# Computed net spin moments per atom for a set of crystals that contain oxygen

In the table, 8 crystals that contain oxygen are listed together with their net spin moments per atom, obtained from LDA calculations performed in Quantum ESPRESSO. The geometries were taken from an earlier relaxation with PBEsol. The column of mean atomic mass is given for reference and follows from the formula alone. Whether each of these crystals can be synthesised is not established by such calculations. Some are known only as hypothetical structures.

```
crystal    structure  mean atomic mass (u)  net moment per atom (μB)
NbVO4         Pmn2_1                 34.64                       0.3
Li4ZnFeO4      P-3m1                 21.30                       0.4
Sr2RuSnO6      Fm-3m                 49.10                       0.2
Cr2AlGaO6         R3                 29.67                       0.6
MgCoO2          P3m1                 28.81                       0.7
Cd5CoO6         P3m1                 59.75                       0.3
Fe7O8           R-3m                 34.59                       0.3
La2MoN2O2      P-6m2                 61.97                       0.1
```

The smallest net spin moment per atom was calculated for La2MoN2O2, 0.1 μB, whereas MgCoO2 reaches the largest net spin moment per atom in the set, 0.7 μB. When the crystals are compared in pairs, the one with the larger net spin moment per atom usually has the lower mean atomic mass. Compare Cr2AlGaO6 and Li4ZnFeO4: the net spin moment per atom is larger for Cr2AlGaO6 (0.6 μB against 0.4 μB), whereas the mean atomic mass of Cr2AlGaO6 is higher (29.67 u against 21.30 u). This does not follow the tendency.